**A look at formation energy, shear modulus and volume per atom in crystals of three elements**

What follows are the calculated formation energy, shear modulus and volume per atom of 8 crystals of three elements. The method was PET-OMAD-S, and the program was UPET.

```
crystal,formation energy (eV/atom),shear modulus (GPa),volume per atom (Å³)
Zr3TiC4 (Pm-3m),-0.8670,145.4,12.09
Al4SbAs3 (Cm),-0.3341,34.0,24.35
MgPb3S4 (Pm-3m),-0.6849,30.3,24.09
Si5Ge7P16 (P1),0.0644,28.3,19.98
CsYAl8 (C2/m),-0.0257,26.4,21.84
KIn6Cu4 (P-6m2),-0.0215,24.7,20.23
Cu3PS4 (P2_1),-0.2221,22.2,17.32
Cs2BrCl (P-3m1),-1.9484,5.7,43.56
```

The volume per atom and the shear modulus do not follow each other in any obvious way. The shear modulus is highest for Zr3TiC4 (145.4 GPa) and lowest for Cs2BrCl (5.7 GPa).